Crystals that contain phosphorus: band gap, minimum optical phonon frequency and refractive index

Below are band gap, minimum optical phonon frequency and refractive index of 10 crystals that contain phosphorus, calculated with PBE+D3(BJ) using VASP 6.6.1.

```
crystal  structure  band gap (eV)  min. optical phonon at Γ (cm⁻¹)  long-wavelength refractive index
LiPO3          R3m            3.1                              -68                             1.489
AlPS4        P-42c            2.4                               69                             2.156
Pd3P2S8      P-3m1            1.4                               79                             2.691
PI3            R-3            1.9                               40                             2.686
AlPS4         P222            2.5                               37                             2.056
SiPCl         Ima2            1.4                               69                             2.351
SnPN3         Amm2            1.4                              -83                             2.232
GaAlP2        P3m1            1.5                               86                             3.031
ZrPCl         P3m1            1.7                              133                             3.152
AlPS4         I222            2.3                               79                             2.106
```

As a rule, the entries with a higher refractive index are also those with a higher minimum optical phonon frequency. PI3 and AlPS4 (I222) go against this: PI3 has the higher refractive index of the two (2.686 against 2.106), yet its minimum optical phonon frequency is lower, 40 cm⁻¹ against 79 cm⁻¹. The minimum optical phonon frequency is highest for ZrPCl and lowest for SnPN3, at 133 cm⁻¹ and -83 cm⁻¹ respectively. With PBE+D3(BJ), calculated band gaps tend to fall below measured values. A negative phonon frequency in this table marks an imaginary mode, and such a mode shows that the structure is not stable in this form.